The following 9 crystals of space group C2 are shown with band gap, effective hole mass and effective electron mass. The calculations used PBEsol and were run in VASP 6.6.1. All calculations start from structures relaxed with PBE.

| crystal | band gap (eV) | hole mass (mₑ) | electron mass (mₑ) |
|---|---|---|---|
| Al4N3F3 | 2.770 | 1.93 | 0.34 |
| GaInTeSe | 0.363 | 0.44 | 0.53 |
| Zr3SiGe2N8 | 1.509 | 0.82 | 0.58 |
| YSc4InN6 | 0.668 | 0.44 | 0.33 |
| SiGe3O8 | 3.551 | 2.83 | 0.52 |
| Ga3In2P5 | 0.951 | 0.15 | 0.07 |
| B3BiO6 | 3.872 | 1.64 | 0.95 |
| Ga3In2N5 | 0.481 | 0.16 | 0.06 |
| Zr3Ge3N8 | 1.595 | 0.94 | 0.74 |

- At 2.83 mₑ, the effective hole mass of SiGe3O8 is the largest here. The effective hole mass of Ga3In2P5, 0.15 mₑ, is the smallest.
- Crystals with a larger band gap mostly have a larger effective hole mass too.
- Ga3In2P5 and GaInTeSe go against this. The band gap of Ga3In2P5 is larger, 0.951 eV against 0.363 eV. Yet its effective hole mass is smaller, 0.15 mₑ against 0.44 mₑ.
- Crystals that contain indium, 4 of them, have a mean effective hole mass of 0.30 mₑ. The remaining ones have a mean of 1.63 mₑ.